**Data for crystals of space group R3m: density of states near the Fermi level, density, volume per atom and formation energy**

Listed below are the density of states near the Fermi level, density, volume per atom and formation energy of 11 crystals of space group R3m. All values were obtained from calculations with LDA in VASP. LDA usually gives volumes slightly smaller than measured, and hence densities slightly too high. Calculations of this kind do not show whether all of these crystals can be made, and some of them exist only on paper.

```
crystal     DOS within 0.2 eV of the Fermi level (states/eV per atom)  density (g/cm³)  volume per atom (Å³)  formation energy (eV/atom)
ScCuAsCl                                                        0.879             4.27                 21.28                      -0.754
PdSnSb2                                                         0.408             6.65                 29.25                      -0.008
Li4HgRh2Si                                                      0.383             7.36                 13.04                      -0.455
GeBiSbSe4                                                       0.370             7.22                 23.62                      -0.085
GaCuO2                                                          0.341             6.00                 11.44                      -1.342
Li2Zn2InSb                                                      0.281             5.51                 19.13                      -0.215
Li2Zn2GaSb                                                      0.277             5.30                 17.55                      -0.225
Li2Zn2AlSb                                                      0.267             4.62                 17.59                      -0.216
Al2In2Sb3N                                                      0.224             5.30                 25.98                       0.050
SiSnSb2                                                         0.200             4.86                 33.37                       0.269
Si5Sn3                                                          0.045             4.18                 24.65                       0.127
```

As a rule, the crystals with the higher formation energy are also those with the larger volume per atom. An exception is found in Li2Zn2GaSb and ScCuAsCl: Li2Zn2GaSb has the higher formation energy of the two (-0.225 eV/atom against -0.754 eV/atom), yet its volume per atom is smaller than that of ScCuAsCl (17.55 Å³ against 21.28 Å³). In this set, the volume per atom is largest for SiSnSb2 and smallest for GaCuO2, with values of 33.37 Å³ and 11.44 Å³.